**Effective hole mass, band gap and effective electron mass for a set of crystals that contain fluorine**

Using PBE in FLEUR MaX-R8.1, I worked out the effective hole mass, band gap and effective electron mass for 6 crystals that contain fluorine, and these calculated values make up the table below. Before these calculations, the structures were relaxed using a different method, PBEsol. Band gaps calculated with PBE are usually smaller than measured ones.

```
crystal           hole mass (mₑ)  band gap (eV)  electron mass (mₑ)
YOF (R-3m)                   2.9          5.072                 1.3
SrPbF4 (R-3m)                4.8          4.597                 0.6
MgF2 (rutile)                3.0          7.111                 0.5
BaLiTeF (P4/nmm)             0.6          2.655                 0.5
Mg4H7F (Amm2)                1.4          3.986                 0.5
BaAuTeF (P4/nmm)             0.4          0.681                 0.4
```

The band gap is largest for MgF2, at 7.111 eV, and smallest for BaAuTeF, at 0.681 eV. Broadly speaking, the effective hole mass and the band gap rise together, though there are some exceptions. SrPbF4 goes against this. Its effective hole mass is larger than that of YOF (4.8 mₑ against 2.9 mₑ), yet its band gap is smaller (4.597 eV against 5.072 eV).